# Defect formation energy and maximum shift of a host atom for a set of point defects in crystals that contain calcium

The following table gives defect formation energy and maximum shift of a host atom for each of 15 point defects in crystals that contain calcium, as calculated at the MACE-MPA-0 level in MACE 0.3.16.

| crystal | crystal structure | defect | defect formation energy (eV) | max. shift of a host atom (Å) |
|---|---|---|---|---|
| CaF2 | fluorite | Ca vacancy, cell of 23 atoms | 13.573 | 0.2 |
| Ba2Ca2Cu3HgO8 | P4/mmm | Cu-on-Ca antisite, cell of 32 atoms | 6.415 | 0.2 |
| CaNi2P2 | I4/mmm | Ca-on-Ni antisite, cell of 25 atoms | 2.171 | 0.3 |
| Ca3BAsO3 | P6_3/mmc | Ca vacancy (6-fold site), cell of 47 atoms | 2.099 | 0.3 |
| CaAg | Cmcm | Ca vacancy, cell of 23 atoms | 1.869 | 0.1 |
| CaAuAs | P6_3/mmc | As vacancy, cell of 23 atoms | 1.858 | 0.8 |
| CaMgTe2 | P3m1 | Mg interstitial, +1.2% biaxial strain in the (0001) plane, cell of 37 atoms | 1.493 | 0.1 |
| Ca3PI3 | I4_132 | Cu interstitial, cell of 29 atoms | 1.462 | 0.4 |
| CaPbTe2 | P4/mmm | H interstitial, cell of 33 atoms | 1.163 | 0.4 |
| CaTe | rock salt | Cu interstitial, cell of 33 atoms | 1.123 | 0.2 |
| CaBe2Ge2 | P4/nmm | Ge-on-Be antisite (5-fold site), cell of 30 atoms | 1.043 | 0.3 |
| SrCaTi2O6 | I-42m | Sr-on-Ca antisite, cell of 40 atoms | −0.078 | 0.1 |
| SrCaCu2O4 | P4/mmm | Ca-on-Sr antisite, cell of 32 atoms | −0.174 | 0.1 |
| Ca3AsCl3 | Pm-3m | Cl interstitial, cell of 29 atoms | −1.613 | 0.8 |
| CaPtO3 | Cmcm | Ca-on-Pt antisite, cell of 30 atoms | −3.387 | 0.2 |

In this table, the maximum shift of a host atom and the defect formation energy show no clear relation to each other. Of all entries, the Ca-on-Pt antisite in CaPtO3 shows the lowest defect formation energy, −3.387 eV, and the Ca vacancy in CaF2 the highest, 13.573 eV. The defect energies are for neutral defects, with atoms exchanged with the pure elements.